Below are density and volume per atom for 13 crystals of space group P4/mmm that contain oxygen. The values come from SevenNet-0 calculations run in SevenNet. Mean atomic masses come from the formulas, not from the calculations.

| crystal | mean atomic mass (u) | density (g/cm³) | volume per atom (Å³) |
|---|---|---|---|
| Sr2CoCuO6 | 39.37 | 5.6 | 11.7 |
| Cs2SrV4O12 | 39.43 | 3.3 | 19.6 |
| Ca2ZrHfO6 | 44.59 | 5.2 | 14.1 |
| TiCdSO2 | 44.87 | 5.1 | 14.7 |
| La2AlCoO6 | 45.97 | 6.7 | 11.4 |
| Sr2ZrRuO6 | 46.35 | 5.6 | 13.8 |
| BaZr3O6 | 50.70 | 5.8 | 14.6 |
| Sr2HfRuO6 | 55.08 | 6.8 | 13.5 |
| Ba3Zr2NbO9 | 55.42 | 6.1 | 15.1 |
| SrZrSnPbO6 | 60.07 | 6.9 | 14.4 |
| Ba2HfNbO6 | 64.21 | 7.3 | 14.6 |
| NbFePb2O6 | 65.91 | 8.2 | 13.4 |
| Ba2SrHf3O9 | 69.45 | 7.9 | 14.6 |

Crystals with a higher density mostly have a higher mean atomic mass as well. The tendency does not always hold. For Sr2CoCuO6, the density is higher than for TiCdSO2 (5.6 g/cm³ against 5.1 g/cm³), and still its mean atomic mass is lower (39.37 u against 44.87 u). Despite heavier atoms, TiCdSO2 is the less dense one. Its volume per atom is 14.7 Å³, compared with 11.7 Å³ in Sr2CoCuO6, and since density is mean atomic mass divided by volume per atom, that settles it. The same break shows for La2AlCoO6 against BaZr3O6. With the higher density, 6.7 g/cm³ against 5.8 g/cm³, La2AlCoO6 still has a mean atomic mass that is lower, 45.97 u against 50.70 u. BaZr3O6 is less dense than La2AlCoO6 even though its atoms are heavier. They take up more room: 14.6 Å³ per atom against 11.4 Å³. Density is mean atomic mass over volume per atom, so this accounts for the difference. The density ranges from 3.3 g/cm³ for Cs2SrV4O12 to 8.2 g/cm³ for NbFePb2O6. Mean density: 7.2 g/cm³ for the 3 crystals that contain niobium, 5.9 g/cm³ for the others.